The table below lists the Young's modulus, maximum zone-centre phonon frequency without LO shift and elastic constant C11 of 14 crystals of space group F-43m, calculated with MACE-MPA-0 in MACE 0.3.16.

```
crystal     Young's modulus (GPa)  max. phonon at Γ, no LO shift (cm⁻¹)  C11 (GPa)
CaNdMg4                     50.48                                   272       55.3
Li2InCu                     67.06                                   373       62.8
LiAlPtSn                    26.16                                   308       92.5
InCo4AuSe8                  72.28                                   263      105.4
Ga4CdSnO8                   58.10                                   604      155.3
AlNiCuRu                   129.57                                   279      188.0
AlCoCuRu                   182.55                                   296      221.9
MnNiRuGe                   120.24                                   221      224.0
AlCoCuIr                   183.76                                   292      234.1
MgTi4CoO8                  130.16                                   583      236.3
NbNiWMo                    119.73                                   185      252.3
Fe2CoGe                    210.18                                   239      258.9
TiNi4SiO8                  197.36                                   758      280.5
KBaHfNbO6                  244.76                                   800      315.3
```

In most cases, the crystals with the higher Young's modulus also showed the higher elastic constant C11. The trend did not hold for AlCoCuRu and NbNiWMo: AlCoCuRu had the higher Young's modulus (182.55 GPa, against 119.73 GPa for NbNiWMo), but its elastic constant C11, 221.9 GPa, was lower than that of NbNiWMo, 252.3 GPa. KBaHfNbO6 came out with the highest elastic constant C11, 315.3 GPa, while CaNdMg4 had the lowest elastic constant C11, 55.3 GPa.

Whether all of these crystals can actually be made was not shown by the calculations, and some exist only on paper.